Below are maximum shift of a host atom and outward shift of the neighbours for 16 aluminium vacancies. All numbers come from our own PBEsol calculations in VASP.

| crystal | crystal structure | defect | max. shift of a host atom (Å) | mean outward shift of neighbours (Å) |
|---|---|---|---|---|
| Al | fcc | Al vacancy, cell of 26 atoms | 0.034 | -0.034 |
| Al3Ga4Sb7 | R3m | Al vacancy (site 3 of 3), cell of 41 atoms | 0.400 | -0.340 |
| Al3Ni | Pmmm | Al vacancy (next to 10 Al and 2 Ni), cell of 31 atoms | 0.133 | -0.050 |
| TiTaAl4 | Amm2 | Al vacancy (site 2 of 4), cell of 35 atoms | 0.110 | -0.036 |
| Al5InN6 | Cm | Al vacancy (site 3 of 5), cell of 23 atoms | 0.208 | 0.184 |
| GaAlN2 | Cm | Al vacancy (site 3 of 3), cell of 23 atoms | 0.269 | 0.211 |
| Zr5Al2C3 | R-3m | Al vacancy, cell of 29 atoms | 0.055 | -0.001 |
| Al2Pd | antifluorite | Al vacancy, cell of 47 atoms | 0.136 | -0.136 |
| AlInO3 | R32 | Al vacancy, cell of 39 atoms | 0.269 | 0.225 |
| TiNbAl6 | C2/m | Al vacancy (next to 8 Al, 3 Nb and 1 Ti), cell of 23 atoms | 0.158 | -0.046 |
| Al2NiCuPt | P3m1 | Al vacancy (next to 3 Al, 3 Cu, 2 Ni and 3 Pt), cell of 29 atoms | 0.143 | -0.032 |
| MgAl3 | Cmmm | Al vacancy (next to 8 Al and 4 Mg), cell of 31 atoms | 0.086 | -0.022 |
| Al5Ni2 | C2/m | Al vacancy (next to 8 Al and 5 Ni), cell of 27 atoms | 0.519 | -0.048 |
| Al2Ga3SbAs4 | R3m | Al vacancy (next to 4 As), cell of 29 atoms | 0.316 | -0.225 |
| Al5Co | P2/m | Al vacancy (next to 10 Al and 2 Co), cell of 35 atoms | 1.992 | -0.140 |
| ScAlCu2O4 | P2/m | Al vacancy, cell of 31 atoms | 0.390 | 0.333 |

The outward shift of the neighbours and the maximum shift of a host atom vary here without any clear connection. For the maximum shift of a host atom, the Al vacancy in Al5Co leads the table with 1.992 Å, and the Al vacancy in Al comes last with 0.034 Å.